## Crystals of space group I-4: elastic constant C33, formation energy and transverse speed of sound

Below you'll find 11 crystals of space group I-4 with their elastic constant C33, formation energy and transverse speed of sound. These are calculated values. The method was PET-OMAD-S+D3(BJ), run in UPET.

```
crystal     C33 (GPa)  formation energy (eV/atom)  transverse speed of sound (km/s)
InPS4           40.89                       −0.48                               2.3
Zn2SiGeSb4      80.05                        0.10                               2.2
Zn2SiGeAs4     108.13                       −0.10                               2.8
Al5AsP4        120.10                       −0.48                               3.9
Zn2SiGeP4      134.08                       −0.23                               3.6
Mg2SiSnN4      174.83                       −0.94                               3.8
LiAlSi2N4      263.81                       −1.40                               6.0
Si5GeC4        265.64                       −0.04                               5.3
SiGe5N8        280.92                       −0.41                               4.3
AlAgSi2N4      304.45                       −0.97                               4.4
AlCuSi2N4      334.76                       −1.11                               5.1
```

For elastic constant C33, AlCuSi2N4 is at the top with 334.76 GPa. InPS4 is at the bottom with 40.89 GPa. Crystals with a higher elastic constant C33 mostly have a higher transverse speed of sound as well. It is a tendency, not a strict rule.

Against this, AlAgSi2N4 has a higher elastic constant C33 than LiAlSi2N4 (304.45 GPa against 263.81 GPa). Its transverse speed of sound, 4.4 km/s, is lower than that of LiAlSi2N4, 6.0 km/s. Averaged over the 5 crystals that contain nitrogen, the elastic constant C33 is 271.75 GPa. For the rest it is 124.81 GPa. Moving one element down its group, we get Zn2SiGeP4 134.08 GPa, Zn2SiGeAs4 108.13 GPa, Zn2SiGeSb4 80.05 GPa. The elastic constant C33 is lower at each step.